### Calculated band gaps for crystals that contain selenium

For 9 crystals that contain selenium, the band gaps were calculated with PBE, using CP2K, and are collected in the following table. The crystal structures had been relaxed with PBEsol before these calculations were made. The mean atomic mass in the table was not calculated but follows from the formula of each crystal.

| crystal | structure | band gap (eV) | mean atomic mass (u) |
|---|---|---|---|
| PbSeO3 | P2_1/m | 2.876 | 66.83 |
| Zn10Te3SeS6 | P1 | 1.570 | 65.40 |
| K2SeBr6 | Fm-3m | 1.534 | 70.73 |
| Mn2TeSe | C222 | 1.024 | 79.11 |
| Bi4Te3Se3 | Pm | 0.578 | 145.56 |
| SnPb7Se4S4 | Cmmm | 0.000 | 125.83 |
| Sc2TeSe2 | I-4m2 | 0.000 | 75.09 |
| KAg3Se2 | C2/m | 0.000 | 86.77 |
| Sn2TeSe | R-3m | 0.000 | 111.00 |

Where the band gap is larger, the mean atomic mass is mostly lower. Against this tendency, Bi4Te3Se3 has a larger band gap than Sc2TeSe2 (0.578 eV against 0.000 eV) and still a higher mean atomic mass (145.56 u against 75.09 u).

Band gaps calculated with PBE are usually smaller than measured ones.